## Maximum shift of a host atom, density of states near the Fermi level and outward shift of the neighbours for a set of point defects in crystals that contain cobalt

This table contains 14 point defects in crystals that contain cobalt together with their maximum shift of a host atom, density of states near the Fermi level and outward shift of the neighbours, each calculated with PBE as implemented in the unnamed code.

\begin{tabular}{lrrrrr}
\hline
crystal & crystal structure & defect & max. shift of a host atom (Å) & DOS within 0.4 eV of the Fermi level (states/eV per atom) & mean outward shift of neighbours (Å) \\
\hline
Zn5CoO6 & Cm & O vacancy (site 2 of 6), cell of 35 atoms & 0.310 & 0.1 & -0.209 \\
Al4CoCu2Ir & Cmm2 & Al-on-Co antisite, cell of 32 atoms & 0.233 & 0.3 & 0.053 \\
CoCuSi4 & R-3m & Cu vacancy, cell of 23 atoms & 0.268 & 0.3 & -0.106 \\
KIn9Co2 & P6/mmm & In vacancy (10-fold site), cell of 23 atoms & 0.172 & 0.5 & -0.049 \\
Al3FeCo4 & Im-3m & Co vacancy, cell of 31 atoms & 0.073 & 0.5 & -0.070 \\
Co9S8 & Fm-3m & Co-on-S antisite (4-fold site), cell of 34 atoms & 0.091 & 0.5 & 0.091 \\
Fe2CoNiB4 & Pm & Fe-on-Ni antisite, cell of 32 atoms & 0.048 & 0.6 & -0.023 \\
Fe6Co5Ni & Pmmm & Co vacancy (site 1 of 3), cell of 23 atoms & 0.107 & 0.8 & -0.099 \\
Ti2CoIr & P4/mmm & Co-on-Ti antisite, cell of 32 atoms & 0.226 & 0.8 & 0.004 \\
Co2Cu & I4/mmm & Cu vacancy, cell of 26 atoms & 0.041 & 1.0 & -0.018 \\
FeCoNi & P3m1 & Fe vacancy, cell of 26 atoms & 0.059 & 1.2 & -0.032 \\
CoNiPt & P3m1 & Ni-on-Co antisite, cell of 27 atoms & 0.026 & 1.2 & 0.014 \\
MnCoNi6 & P4/mmm & Ni-on-Mn antisite, cell of 32 atoms & 0.025 & 1.3 & -0.016 \\
MnCo2Ni & Pmm2 & Co vacancy (next to 6 Co, 4 Mn and 2 Ni), cell of 31 atoms & 0.062 & 1.4 & -0.030 \\
\hline
\end{tabular}

A larger maximum shift of a host atom is mostly accompanied by a lower density of states near the Fermi level in this table. One deviation concerns the Co-on-Ti antisite in Ti2CoIr and the Co vacancy in Al3FeCo4: with 0.226 Å against 0.073 Å, the Co-on-Ti antisite in Ti2CoIr has the larger maximum shift of a host atom, yet its density of states near the Fermi level, 0.8 states/eV per atom, is higher than the 0.5 states/eV per atom of the Co vacancy in Al3FeCo4. Likewise, the maximum shift of a host atom of the Co vacancy in MnCo2Ni (0.062 Å) is larger than that of the Cu vacancy in Co2Cu (0.041 Å), while the density of states near the Fermi level of the Co vacancy in MnCo2Ni (1.4 states/eV per atom) is higher than that of the Cu vacancy in Co2Cu (1.0 states/eV per atom).